**Distance to the site's neighbours, density of states near the Fermi level and change in volume per atom of point defects in crystals that contain lithium**

Using the unnamed code and PBEsol, we calculated the distance to the site's neighbours, density of states near the Fermi level and change in volume per atom of 7 point defects in crystals that contain lithium, and the table that follows lists them for each crystal.

```
crystal,crystal structure,defect,mean distance to neighbours (Å),DOS within 0.4 eV of the Fermi level (states/eV per atom),change in volume (%)
LiTi2O4,Imm2,"Bi-doped, cell of 35 atoms",2.265,0.21,7.120
LiHg3,P6_3/mmc,"Cd-doped, +1.2% biaxial strain in the (0001) plane, cell of 24 atoms",3.113,0.28,1.481
LiAlSi,P4/nmm,12.5% Cd,2.854,0.20,1.050
LiMg7,P-6m2,11.1% Zr,3.136,0.41,0.272
LiFeP,P4/nmm,"Co-doped, cell of 24 atoms",2.195,0.46,-0.134
LiCdPt6,P4/mmm,"Ag-doped, cell of 32 atoms",2.790,0.70,-0.393
Li7Mg,P-6m2,"Ag-doped, cell of 48 atoms",2.916,0.45,-1.976
```

- As for the change in volume per atom, the two ends of the range are marked by Bi-doped LiTi2O4 with 7.120 % and by Ag-doped Li7Mg with −1.976 %.
- Crystals with a larger change in volume per atom tend to have a lower density of states near the Fermi level.
- You can see an exception in Bi-doped LiTi2O4 and LiAlSi with 12.5% Cd: Bi-doped LiTi2O4 has the larger change in volume per atom of the two, 7.120 % compared with 1.050 %, and still its density of states near the Fermi level (0.21 states/eV per atom) is higher than that of LiAlSi with 12.5% Cd (0.20 states/eV per atom).